## Volume per atom, density of states near the Fermi level and density: values for crystals of space group I-4m2

The table below gives the volume per atom, density of states near the Fermi level and density of 14 crystals of space group I-4m2, all calculated with PBEsol in Quantum ESPRESSO.

```
crystal    volume per atom (Å³)  DOS within 0.2 eV of the Fermi level (states/eV per atom)  density (g/cm³)
RuMoN                    11.519                                                       0.78             10.1
Ga2InBi2P                29.310                                                       0.15              6.6
TiVO4                    10.932                                                       0.51              4.1
SrZnCuGe2                18.606                                                       0.23              6.5
Mo2BC                     9.858                                                       0.45              9.0
Ga2SbP3                  22.977                                                       0.44              4.3
TiMoC                    12.616                                                       0.58              6.8
Hf4CN2                   13.301                                                       0.56             13.4
Ge5C                     18.776                                                       0.11              5.5
Ti2Mo2CN                 12.355                                                       0.80              7.0
GaSb2AsP2                25.550                                                       0.24              4.9
ZrPtRuSi2                15.340                                                       0.37              9.6
Au4BrN                   18.353                                                       0.20             13.3
TiMoN                    11.680                                                       0.55              7.5
```

In this table the largest volume per atom belongs to Ga2InBi2P (29.310 Å³) and the smallest to Mo2BC (9.858 Å³). There is a general tendency for the density of states near the Fermi level to be lower in crystals with a larger volume per atom. Compared with Mo2BC, TiMoC has the larger volume per atom (12.616 Å³ against 9.858 Å³) and yet the higher density of states near the Fermi level (0.58 states/eV per atom against 0.45 states/eV per atom). Among the entries, 3 crystals contain phosphorus. Their mean volume per atom is 25.946 Å³, while that of the others is 13.940 Å³.